Calculated electron mean free path at 300 K and product of resistivity and mean free path for crystals of the Cu3Au type

We calculated the electron mean free path at 300 K and product of resistivity and mean free path of 9 crystals of the Cu3Au type with r2SCAN in the unnamed code. The table gives the values.

| crystal | electron mean free path at 300 K (nm) | resistivity × mean free path (×10⁻¹⁶ Ω m²) |
|---|---|---|
| ZnPt3 | 5 | 6.733 |
| TiIr3 | 8 | 7.931 |
| HfIr3 | 10 | 8.559 |
| ZrIr3 | 11 | 8.380 |
| Al3Rh | 12 | 13.367 |
| TaRh3 | 14 | 9.998 |
| ScPd3 | 15 | 11.866 |
| CuAu3 | 23 | 10.286 |
| Ag3Pt | 43 | 10.606 |

The product of resistivity and mean free path ranged from 6.733 ×10⁻¹⁶ Ω m² for ZnPt3 to 13.367 ×10⁻¹⁶ Ω m² for Al3Rh, so these two crystals had the smallest and the largest product of resistivity and mean free path in the set. On the whole, the product of resistivity and mean free path was larger where the electron mean free path at 300 K was longer, although the tendency was not strict. Against this tendency, CuAu3 had a longer electron mean free path at 300 K than Al3Rh (23 nm against 12 nm) but a product of resistivity and mean free path that was smaller (10.286 ×10⁻¹⁶ Ω m² against 13.367 ×10⁻¹⁶ Ω m²). Along the series TiIr3 7.931 ×10⁻¹⁶ Ω m², ZrIr3 8.380 ×10⁻¹⁶ Ω m², HfIr3 8.559 ×10⁻¹⁶ Ω m², in which one element moved down its group while the rest stayed the same, every step raised the product of resistivity and mean free path.